## Oxygen vacancies in crystals that contain oxygen: outward shift of the neighbours and gap between filled and empty levels

The table below lists the outward shift of the neighbours and gap between filled and empty levels of 10 oxygen vacancies in crystals that contain oxygen, all calculated with PBEsol in the unnamed plane-wave code.

\begin{tabular}{lrrrr}
\hline
crystal & crystal structure & defect & mean outward shift of neighbours (Å) & gap between filled and empty levels (eV) \\
\hline
AlGaO3 & R-3 & O vacancy, cell of 39 atoms & -0.072 & 3.123 \\
Sc2AlGaO6 & R3 & O vacancy (site 2 of 2), cell of 39 atoms & -0.065 & 2.681 \\
MgZnO2 & P4/mmm & O vacancy (next to 4 Mg and 2 Zn), cell of 31 atoms & -0.025 & 1.502 \\
GeSnO4 & P2/c & O vacancy (next to 1 Ge and 2 Sn), cell of 23 atoms & -0.037 & 1.345 \\
TiZnO3 & R-3 & O vacancy, cell of 39 atoms & -0.123 & 1.282 \\
SrCaAu4O8 & I-4 & O vacancy (site 1 of 2), cell of 27 atoms & -0.204 & 1.154 \\
LaLuY2O6 & Pm & O vacancy (next to 2 La and 2 Y), cell of 29 atoms & 0.013 & 0.652 \\
ZrHf2TiO8 & Pm & O vacancy (next to 1 Ti), cell of 23 atoms & 0.010 & 0.451 \\
ScNbPb2O6 & Amm2 & O vacancy (next to 1 Nb), cell of 29 atoms & 0.313 & 0.166 \\
Ba2ZrTiO6 & Fm-3m & O vacancy (site 2 of 3), cell of 29 atoms & 0.058 & 0.000 \\
\hline
\end{tabular}

Looking down the columns, crystals with a larger gap between filled and empty levels usually show a smaller outward shift of the neighbours. The O vacancy in Sc2AlGaO6 and the O vacancy in SrCaAu4O8 go against the trend. The gap between filled and empty levels is larger for the O vacancy in Sc2AlGaO6 (2.681 eV versus 1.154 eV), but the outward shift of the neighbours of the O vacancy in Sc2AlGaO6 (-0.065 Å) is larger than that of the O vacancy in SrCaAu4O8 (-0.204 Å). A further case is the O vacancy in MgZnO2 against the O vacancy in TiZnO3. With 1.502 eV against 1.282 eV, the O vacancy in MgZnO2 has the larger gap between filled and empty levels, but its outward shift of the neighbours is larger: -0.025 Å against -0.123 Å.